### Crystals of space group Pmm2 that contain iridium compared by volume per atom and density

Using PET-OMat-S in UPET 0.3.1, we computed the volume per atom and density of 13 crystals of space group Pmm2 that contain iridium. The table summarizes what came out.

\begin{tabular}{lrr}
\hline
crystal & volume per atom (Å³) & density (g/cm³) \\
\hline
CuIrW2 & 14.7 & 17.619 \\
RhIr & 14.3 & 17.193 \\
CoIrW5Mo & 15.4 & 17.119 \\
TiNi3Ir3W & 13.4 & 15.265 \\
Co3Ir & 11.9 & 12.883 \\
CuIrMo2 & 14.5 & 12.857 \\
PtIrSi2 & 14.4 & 12.777 \\
Cu5AgPtIr & 13.4 & 12.587 \\
NbAgIrMo & 16.2 & 12.559 \\
TiAgIrMo & 15.7 & 11.736 \\
PdIrSi2 & 14.1 & 10.454 \\
NiIrSi2 & 12.8 & 9.967 \\
Al5Cu2IrRu & 16.6 & 6.182 \\
\hline
\end{tabular}

Knowing the volume per atom of a crystal in this set does not tell you much about its density. Density is the mean atomic mass divided by the volume per atom. With the mass in u and the volume in Å³, multiplying by 1.6605 gives the density in g/cm³. A clean group trend appears in NiIrSi2 9.967 g/cm³, PdIrSi2 10.454 g/cm³, PtIrSi2 12.777 g/cm³: as one element moves down its group, the density rises step by step. Averaged over the 3 crystals that contain tungsten, the density is 16.668 g/cm³, compared with 11.919 g/cm³ for the remaining crystals. The highest density in the table belongs to CuIrW2, and the lowest density belongs to Al5Cu2IrRu.